Lattice parameter a, shear modulus and Poisson's ratio for a set of crystals of space group I2_12_12_1 that contain arsenic

This table holds calculated values for 10 crystals of space group I2_12_12_1 that contain arsenic. It gives their lattice parameter a, shear modulus and Poisson's ratio. PBEsol in VASP was used.

```
crystal	a (Å)	shear modulus (GPa)	Poisson's ratio
ZnSiAsP	5.45	49.3	0.253
AlGaAsP	5.56	45.0	0.258
AlGaSbAs	5.91	34.7	0.261
ZnSiSbAs	5.79	36.4	0.262
AlGaBiAs	6.01	29.7	0.269
CdAsP	4.56	23.7	0.293
CdSiAsP	5.72	35.8	0.293
CdSiSbAs	6.03	26.6	0.300
MgSiSbAs	6.08	22.3	0.314
MgGeSbAs	6.10	20.5	0.315
```

The lattice parameter a and the Poisson's ratio tend to rise together. A larger lattice parameter a mostly goes with a higher Poisson's ratio. Compare AlGaSbAs and CdAsP. AlGaSbAs has a larger lattice parameter a, 5.91 Å against 4.56 Å. Yet its Poisson's ratio is lower, 0.261 against 0.293. The mean lattice parameter a is 5.32 Å for the crystals that contain phosphorus. There are 4 of them. The mean for all other crystals is 5.99 Å. The largest value of the lattice parameter a is 6.10 Å, for MgGeSbAs. The smallest is 4.56 Å, for CdAsP. Whether all of these crystals can be made is not settled by these calculations. Some are only on paper.